Table of ionisation energy and band gap for films that contain zinc

This table covers 21 films that contain zinc. For each crystal it gives the ionisation energy and band gap. The values come from calculations with r2SCAN, run in the unnamed plane-wave code.

| crystal | crystal structure | film | ionisation energy (eV) | band gap (eV) |
|---|---|---|---|---|
| Na2HfZnO4(010) | C2/m | 4.7 Å | 4.1 | 1.61 |
| ZnCdO2(110) | P4/mmm | 6.9 Å | 4.7 | 0.32 |
| Mg2ZnO3(11-20) | P-3m1 | 7.5 Å | 4.8 | 1.74 |
| MgZnO2(010) | C2/m | 6.0 Å | 5.1 | 1.54 |
| ZnP2(100) | Pna2_1 | 18.4 Å | 5.2 | 1.63 |
| ZnPbO2(010) | P2_1/m | 5.5 Å | 5.3 | 2.90 |
| HgZnTe2(11-20) | R3m | 8.9 Å | 5.3 | 1.42 |
| MgZnHgTe3(11-20) | P3m1 | 4.5 Å | 5.7 | 2.41 |
| MgZnTe2(110) | – | 11 Å, Te at the surface | 5.7 | 2.54 |
| Zn2GaNO2(100) | Cmc2_1 | 9.6 Å | 5.7 | 1.89 |
| ZnBeTe2(110) | I-42d | 4.1 Å | 5.8 | 3.03 |
| Zn2Cd3Te3S2(11-20) | R3m | 4.3 Å | 5.9 | 2.62 |
| ZnAl4As4Se(11-20) | R3m | 4.0 Å | 5.9 | 2.36 |
| ZnCdSe2(11-20) | R3m | 8.3 Å | 6.0 | 2.04 |
| ZnAlPS(11-20) | R3m | 17.2 Å | 6.0 | 2.24 |
| Zn2Cd2HgS5(11-20) | R3m | 4.0 Å | 6.2 | 2.46 |
| Mg2Zn2SeS3(11-20) | P3m1 | 7.9 Å | 6.2 | 3.17 |
| ZnCd2S3(100) | C2 | 18.0 Å | 6.3 | 2.04 |
| ZnS(110) | zinc blende | 7.7 Å | 6.3 | 3.01 |
| Zn2BeSe2S(11-20) | P3m1 | 3.8 Å | 6.4 | 3.62 |
| TiZnO3(10-11) | R-3 | 4.2 Å | 6.5 | 3.35 |

As a rule, a higher ionisation energy goes with a larger band gap in this table. ZnCdSe2(11-20) and ZnPbO2(010) go against this tendency. The ionisation energy of ZnCdSe2(11-20) is higher, at 6.0 eV against 5.3 eV. Yet its band gap is smaller, at 2.04 eV against 2.90 eV. Zn2BeSe2S(11-20) has the largest band gap in the table, at 3.62 eV. ZnCdO2(110) has the smallest, at 0.32 eV.